Surface energy, minimum direct gap and mean nearest-neighbour distance of films with (110) faces

Here we look at 8 films with (110) faces. For each one, the table gives the surface energy, minimum direct gap and mean nearest-neighbour distance, calculated with RPBE using SIESTA.

| crystal | crystal structure | film | surface energy (J/m²) | minimum direct gap (eV) | mean nearest-neighbour distance (Å) |
|---|---|---|---|---|---|
| BSb(110) | zinc blende | 3.7 Å | 0.778 | 1.721 | 2.2316 |
| ZrSiO4(110) | I4_1/amd | 9.4 Å | 1.021 | 4.213 | 1.7426 |
| SiGeO4(110) | I4_1md | 4.3 Å | 0.573 | 2.757 | 1.7725 |
| KNaAu2(110) | P4/mmm | 5.3 Å | 0.256 | 0.357 | 3.1463 |
| AlN(110) | zinc blende | 6.2 Å | 2.251 | 2.807 | 1.8450 |
| TiO2(110) | rutile | 9.9 Å | 0.598 | 1.295 | 1.9111 |
| Sn4PbTe5(110) | I4/mmm | 6.4 Å | 0.053 | 0.831 | 3.0187 |
| LuN(110) | rock salt | 10.1 Å | 2.362 | 0.806 | 2.2569 |

As a rule, crystals with a larger minimum direct gap have a smaller mean nearest-neighbour distance, though the rule does not hold in every case. We can see an exception when we compare BSb(110) with TiO2(110). BSb(110) has the larger minimum direct gap (1.721 eV against 1.295 eV), and yet its mean nearest-neighbour distance of 2.2316 Å is larger than the 1.9111 Å of TiO2(110). The 3 crystals that contain oxygen have a mean minimum direct gap of 2.755 eV, while the rest have a mean of 1.304 eV. The minimum direct gap spans a range from 0.357 eV for KNaAu2(110) up to 4.213 eV for ZrSiO4(110). These are the smallest and largest values in the table.